## A table of computed volume per atom and elastic constant C11 for crystals of space group Pm-3m

The table lists 12 crystals of space group Pm-3m with their volume per atom and elastic constant C11. We calculated these values with PBE, using VASP.

| crystal | volume per atom (Å³) | C11 (GPa) |
|---|---|---|
| Na3TlTe3 | 35.93 | 44 |
| BaCd3Te4 | 33.91 | 62 |
| Li3TlTe3 | 31.21 | 52 |
| Y4PSe3 | 23.62 | 197 |
| Ba3CaH8 | 18.97 | 57 |
| MgNi3Si | 15.16 | 270 |
| Ti3TlN | 14.94 | 185 |
| ScRh3B | 13.98 | 391 |
| ScRu3C | 13.54 | 472 |
| Zr4C3N | 12.83 | 483 |
| CaB6 | 10.20 | 430 |
| CeB6 | 9.97 | 483 |

A larger volume per atom usually goes with a lower elastic constant C11 in this set. BaCd3Te4 and Li3TlTe3 form an exception. BaCd3Te4 leads in volume per atom, with 33.91 Å³ against 31.21 Å³. Its elastic constant C11 is higher nonetheless, with 62 GPa against 52 GPa. Among these crystals, the volume per atom is largest for Na3TlTe3 (35.93 Å³). It is smallest for CeB6 (9.97 Å³).